Table of mean nearest-neighbour distance, Young's modulus and maximum zone-centre phonon frequency without LO shift for crystals that contain oxygen

This table holds calculated mean nearest-neighbour distance, Young's modulus and maximum zone-centre phonon frequency without LO shift for 8 crystals that contain oxygen. The method is SevenNet-0, the program SevenNet 0.13.0.

| crystal | structure | mean nearest-neighbour distance (Å) | Young's modulus (GPa) | max. phonon at Γ, no LO shift (cm⁻¹) |
|---|---|---|---|---|
| CaZr4O8 | R-3m | 2.1859 | 73.7 | 434 |
| InAg3O2 | R-3m | 2.1261 | 12.9 | 453 |
| Zn3Cu2O5 | R3m | 1.9824 | 73.5 | 478 |
| Sc2FeRuO6 | R3 | 2.0404 | 133.0 | 518 |
| La3AlO6 | R-3 | 2.1167 | 101.2 | 547 |
| EuNb2O6 | P4/mmm | 2.0744 | 137.4 | 723 |
| TiSiO4 | F-43m | 1.6618 | 68.6 | 1060 |
| HfSi2SnO8 | C2 | 1.6846 | 41.9 | 1104 |

At 2.1859 Å, the mean nearest-neighbour distance of CaZr4O8 is the largest in the table. At 1.6618 Å, that of TiSiO4 is the smallest. As a rule, where the maximum zone-centre phonon frequency without LO shift is higher, the mean nearest-neighbour distance is smaller. Exceptions exist. For La3AlO6, the maximum zone-centre phonon frequency without LO shift is 547 cm⁻¹ and the mean nearest-neighbour distance 2.1167 Å, for Zn3Cu2O5 they are 478 cm⁻¹ and 1.9824 Å, so the maximum zone-centre phonon frequency without LO shift of La3AlO6 is higher while its mean nearest-neighbour distance is larger.